## Calculated density and volume per atom of crystals of space group Pm

The table lists the density and volume per atom of 18 crystals of space group Pm, calculated with PBEsol in VASP 6.6.1.

| crystal | density (g/cm³) | volume per atom (Å³) |
|---|---|---|
| FeCoNi2B4 | 7.43 | 7.7 |
| Na2AsPH8O10 | 2.43 | 9.9 |
| Ni3PdB2 | 8.46 | 9.9 |
| HfTa2W3C6 | 14.94 | 10.8 |
| Hf4Nb2C3N3 | 11.84 | 11.4 |
| Zr4Nb2CN5 | 7.63 | 11.5 |
| Al3Ga5C6 | 4.99 | 11.9 |
| Ga4PN3 | 5.50 | 13.3 |
| PdRu3Ge4 | 9.84 | 14.8 |
| NiCuAgSn | 9.77 | 14.8 |
| Fe2Se3S | 6.93 | 15.2 |
| HfNb3Si2Ge2 | 8.47 | 16.1 |
| TaGe | 12.09 | 17.4 |
| Be2Si2As3P | 3.77 | 18.1 |
| Ni3Sn2BiSb | 9.61 | 18.4 |
| Al4GaIn3As2P6 | 3.91 | 22.8 |
| Al2Ga4Sb3P3 | 4.50 | 24.3 |
| Ge11Sn5 | 5.48 | 26.4 |

Knowing the volume per atom of a crystal in this table says little about its density. In g/cm³, density equals 1.6605 times the mean atomic mass in u divided by the volume per atom in Å³.